Listed below are the band gap and lattice parameter c of 8 crystals of space group I-4, as calculated with r2SCAN-L using VASP.

```
crystal      band gap (eV)   c (Å)
Na2AlBSe4              3.1   8.759
ZnAlCdAgS4             1.9  10.666
AlAg2BSe4              1.6  10.075
InAgGeSe4              1.2  10.988
AlGaCu2Te4             0.9  12.018
MgZnGe2As4             0.6  11.279
AlAu2BSe4              0.5  10.361
CdCuAgGeTe4            0.0  12.246
```

The band gaps and lattice parameters c in the table are broadly anticorrelated: crystals with a larger band gap mostly show a smaller lattice parameter c. An exception to this trend is InAgGeSe4: its band gap is larger than that of AlAu2BSe4 (1.2 eV vs 0.5 eV), yet its lattice parameter c is larger (10.988 Å vs 10.361 Å). Averaged over the 3 crystals that contain germanium, the band gap is 0.6 eV. For the other crystals, the average is 1.6 eV.

Whether every one of these crystals can be synthesised cannot be determined from such calculations, and some are known only as hypothetical structures.